For 12 crystals that contain zirconium we calculated the elastic constant C11, formation energy and minimum optical phonon frequency with PET-MAD-S 1.6, using UPET. The results are collected in the table below.

```
crystal	structure	C11 (GPa)	formation energy (eV/atom)	min. optical phonon at Γ (cm⁻¹)
Zr4Al2CN	P-3m1	258.1	-0.990	72.63
ZrGa3Ir4	Im-3m	175.3	-0.568	70.54
Zr3Hf4C3N4	I4mm	407.9	-1.635	64.91
Zr2HfN3	I4/mmm	381.0	-1.962	116.91
Zr2HfV2N5	R-3m	413.3	-1.624	85.72
ZrVCN	P4/mmm	413.6	-0.995	-53.46
ZrHf5	P-6m2	146.6	-0.003	37.80
ZrSiC2	P-4m2	297.0	-0.047	263.26
ZrSnSe4	P-4m2	61.7	-0.745	46.73
ZrHfAl4	F-43m	257.8	-0.555	146.57
MgZrN2	P3m1	318.5	-1.550	153.20
Zr2Ge2PCl	P4mm	179.0	-0.991	118.53
```

- In general, the elastic constant C11 tends to be lower where the formation energy is higher.
- ZrVCN and Zr2HfN3 depart from this pattern: with −0.995 eV/atom against −1.962 eV/atom, ZrVCN has the higher formation energy, yet its elastic constant C11 of 413.6 GPa is higher than the 381.0 GPa found for Zr2HfN3.
- ZrVCN and Zr2Ge2PCl are almost indistinguishable in formation energy (−0.995 eV/atom against −0.991 eV/atom), yet their elastic constant C11 differs substantially, being 413.6 GPa for ZrVCN and 179.0 GPa for Zr2Ge2PCl.
- At −0.003 eV/atom, the formation energy of ZrHf5 is the highest in the set. The lowest value, −1.962 eV/atom, belongs to Zr2HfN3.
- Averaged over the 6 crystals that contain nitrogen, the formation energy is −1.459 eV/atom. For the other crystals the mean is −0.485 eV/atom.

A negative frequency in this table should be read as an imaginary one, and any such mode indicates that the structure is unstable in the form considered. It should be borne in mind that some of these crystals are purely hypothetical, and calculations of this type do not reveal which of them can be made.